## Results for crystals that contain oxygen: formation energy, band gap and volume per atom

The table gives formation energy, band gap and volume per atom for 7 crystals that contain oxygen, calculated with PBEsol in GPAW 26.7.0.

| crystal | structure | formation energy (eV/atom) | band gap (eV) | volume per atom (Å³) |
|---|---|---|---|---|
| NbSn2SbO6 | Amm2 | -1.694 | 1.16 | 16.4 |
| Bi2O3 | Pccn | -1.232 | 2.25 | 17.5 |
| Ti2SnPbO6 | Fm-3m | -2.304 | 1.22 | 12.0 |
| HfW2GeO8 | Immm | -2.192 | 0.00 | 11.0 |
| TaBiO4 | Cmmm | -2.105 | 1.65 | 14.1 |
| Ba2ZrMoO6 | Fm-3m | -2.906 | 0.00 | 13.7 |
| SrZrNbPbO6 | P2/m | -2.706 | 0.00 | 13.4 |

The band gap and the formation energy broadly rise together in this table. Ti2SnPbO6 and NbSn2SbO6 are an exception. The band gap of Ti2SnPbO6, 1.22 eV, exceeds that of NbSn2SbO6, 1.16 eV, yet the formation energy of Ti2SnPbO6 is lower: -2.304 eV/atom against -1.694 eV/atom.